### Density of states near the Fermi level, maximum shift of a host atom and defect formation energy for a set of oxygen interstitials in crystals that contain platinum

For 13 oxygen interstitials in crystals that contain platinum, density of states near the Fermi level, maximum shift of a host atom and defect formation energy were computed at the PBEsol level using the unnamed code and are summarized in the table.

<table>
<tr><th>crystal</th><th>crystal structure</th><th>defect</th><th>DOS within 0.4 eV of the Fermi level (states/eV per atom)</th><th>max. shift of a host atom (Å)</th><th>defect formation energy (eV)</th></tr>
<tr><td>Pt5Rh3</td><td>I4/mmm</td><td>O interstitial, cell of 33 atoms</td><td>1.46</td><td>0.26</td><td>1.4</td></tr>
<tr><td>Pt6RhIr</td><td>P-6m2</td><td>O interstitial, cell of 25 atoms</td><td>1.39</td><td>0.37</td><td>1.9</td></tr>
<tr><td>MnPt7</td><td>Fm-3m</td><td>O interstitial, cell of 33 atoms</td><td>1.04</td><td>0.28</td><td>1.1</td></tr>
<tr><td>NbPt8</td><td>I4/mmm</td><td>O interstitial, cell of 28 atoms</td><td>0.76</td><td>0.29</td><td>2.1</td></tr>
<tr><td>Sc2MnPt9</td><td>P4/mmm</td><td>O interstitial, cell of 25 atoms</td><td>0.67</td><td>0.27</td><td>0.9</td></tr>
<tr><td>YGa3Pt</td><td>I-4m2</td><td>O interstitial, cell of 26 atoms</td><td>0.35</td><td>0.23</td><td>-2.4</td></tr>
<tr><td>Mn3Ni2PtSb3</td><td>P3m1</td><td>O interstitial, cell of 37 atoms</td><td>0.34</td><td>0.40</td><td>-0.1</td></tr>
<tr><td>PtSn4</td><td>Ccce</td><td>O interstitial, cell of 31 atoms</td><td>0.34</td><td>0.31</td><td>-1.6</td></tr>
<tr><td>PdPtGe2</td><td>Pmn2_1</td><td>O interstitial, cell of 33 atoms</td><td>0.29</td><td>0.56</td><td>0.5</td></tr>
<tr><td>Ni3PtSi4</td><td>Amm2</td><td>O interstitial, cell of 33 atoms</td><td>0.28</td><td>0.56</td><td>-0.6</td></tr>
<tr><td>PtSi</td><td>Pnma</td><td>O interstitial, cell of 33 atoms</td><td>0.21</td><td>0.76</td><td>-0.3</td></tr>
<tr><td>Al3Pt2</td><td>P-3m1</td><td>O interstitial, −0.8% biaxial strain in the (0001) plane, cell of 31 atoms</td><td>0.21</td><td>0.23</td><td>-1.0</td></tr>
<tr><td>Pd2PtIrSi4</td><td>Pm</td><td>O interstitial, cell of 33 atoms</td><td>0.20</td><td>0.49</td><td>-1.0</td></tr>
</table>

The highest defect formation energy is found for the O interstitial in NbPt8, the lowest defect formation energy for the O interstitial in YGa3Pt. Crystals with a higher defect formation energy tend to have a higher density of states near the Fermi level. Compared with the O interstitial in YGa3Pt, the O interstitial in PtSi has a higher defect formation energy (-0.3 eV against -2.4 eV), while its density of states near the Fermi level is lower (0.21 states/eV per atom against 0.35 states/eV per atom).

The defects considered carry no charge, and the elemental phases serve as the source and sink of exchanged atoms.